For 12 point defects in crystals that contain aluminium, the table gives the maximum atomic spin moment and substitution energy as obtained from r2SCAN calculations carried out with VASP.

```
crystal      crystal structure                      defect  max. spin moment of an atom (μB)  substitution energy (eV)
AlGa3O6                     R3  Zn-doped, cell of 40 atoms                             0.108                     3.173
MgAl2O4                 spinel  Zn-doped, cell of 56 atoms                             0.143                     6.472
GaAl3N4                     Cm  Cd-doped, cell of 32 atoms                             0.235                     4.285
Al2O3                     Pbcn  Pb-doped, cell of 40 atoms                             0.311                     8.646
Al3GaO6                     Cm   N-doped, cell of 40 atoms                             0.508                     5.685
Li3AlGa2O6                C2/m  Ni-doped, cell of 48 atoms                             0.938                     4.626
Mn3Al10               P6_3/mmc  Re-doped, cell of 26 atoms                             2.268                    −0.219
MnAlGe                  P4/nmm  Hg-doped, cell of 24 atoms                             2.766                     1.499
AlFeCo2                Heusler  Ge-doped, cell of 32 atoms                             2.931                     0.455
Al2Cu                    P-3m1  Mn-doped, cell of 27 atoms                             3.382                     0.093
Al3Ga4As5P2                R3m  Fe-doped, cell of 42 atoms                             3.592                     1.675
MnAlO3                     P-1   F-doped, cell of 30 atoms                             4.430                    −0.548
```

The substitution energy ranges from −0.548 eV for F-doped MnAlO3 to 8.646 eV for Pb-doped Al2O3. There is a general tendency in the table for the maximum atomic spin moment to be smaller when the substitution energy is higher. The trend does not hold for Fe-doped Al3Ga4As5P2 and Re-doped Mn3Al10. With 1.675 eV, Fe-doped Al3Ga4As5P2 has the higher substitution energy (against −0.219 eV for Re-doped Mn3Al10), but its maximum atomic spin moment is larger: 3.592 μB against 2.268 μB. Averaged over the 3 crystals that contain manganese, the substitution energy is 0.244 eV. For the remaining crystals the mean is 3.901 eV. The defects considered here are neutral, and their energies refer to atoms exchanged with the pure elements.